Calculations with revPBE, run in ABINIT 10.8.3, supply the minimum direct gaps of the 7 crystals that contain tellurium in the table. The structures we use had previously been relaxed with a different method, PBE. The calculations play no part in the mean atomic mass, which the formula already gives.

```
crystal              mean atomic mass (u)  minimum direct gap (eV)
HfTeH2O6 (R-3)                         40                    2.629
CdPbTe2 (P3m1)                        144                    1.357
Cd3Pb2TeSe4 (Cm)                      120                    1.245
MgTe2 (Pa-3)                           93                    1.147
BaPt2Te3 (P4_12_12)                   152                    0.793
Ru2Sb2TeS (P2_1)                      101                    0.787
Zn2Cd3TeSe4 (Cm)                       91                    0.698
```

In this set, the mean atomic mass does not follow the minimum direct gap in any recognizable way. For BaPt2Te3 the minimum direct gap is 0.793 eV and for Ru2Sb2TeS it is 0.787 eV, almost the same, but the mean atomic mass reaches 152 u and 101 u respectively. HfTeH2O6 has the largest minimum direct gap in the table, 2.629 eV, and Zn2Cd3TeSe4 the smallest, 0.698 eV. Calculations of this kind do not show whether all of these crystals can be made, and some of them exist only on paper.